**Calculated mean nearest-neighbour distance, ionisation energy and minimum direct gap of films that contain carbon**

For 10 films that contain carbon, the mean nearest-neighbour distance, ionisation energy and minimum direct gap were calculated with PBEsol, using Quantum ESPRESSO, and are collected in the table below.

| crystal | crystal structure | film | mean nearest-neighbour distance (Å) | ionisation energy (eV) | minimum direct gap (eV) |
|---|---|---|---|---|---|
| GePb2C(11-20) | R3m | 4.0 Å | 2.3296 | 4.468 | 0.498 |
| Cs4CuRhC4(11-20) | P-3m1 | 5.6 Å | 2.1249 | 1.395 | 0.631 |
| TiSiGeC(11-20) | P3m1 | 7.3 Å | 2.0399 | 4.489 | 0.389 |
| BaCSNCl(010) | P2_1/m | 9.1 Å | 1.9506 | 5.716 | 4.010 |
| ZrSiC2(11-20) | P6_3mc | 6.6 Å | 1.9145 | 3.549 | 0.925 |
| VAlC2(11-20) | P6_3mc | 4.9 Å | 1.8716 | 4.554 | 0.496 |
| BaCO3(100) | C2/m | 13.5 Å | 1.5607 | 5.356 | 3.949 |
| KLaC2O6(010) | C2/m | 5.0 Å | 1.5366 | 6.417 | 3.850 |
| CdCN2(110) | I-42d | 3.4 Å | 1.4362 | 5.460 | 3.166 |
| CO2(100) | P4_12_12 | 8.1 Å | 1.3073 | 8.323 | 4.797 |

On the whole, the ionisation energy and the mean nearest-neighbour distance move in opposite directions: where the ionisation energy is higher, the mean nearest-neighbour distance is mostly smaller. The trend does not hold for TiSiGeC(11-20) and ZrSiC2(11-20). Although TiSiGeC(11-20) has the higher ionisation energy, 4.489 eV compared with 3.549 eV, its mean nearest-neighbour distance of 2.0399 Å is larger than that of ZrSiC2(11-20), 1.9145 Å. The mean nearest-neighbour distance ranges from 1.3073 Å for CO2(100) to 2.3296 Å for GePb2C(11-20).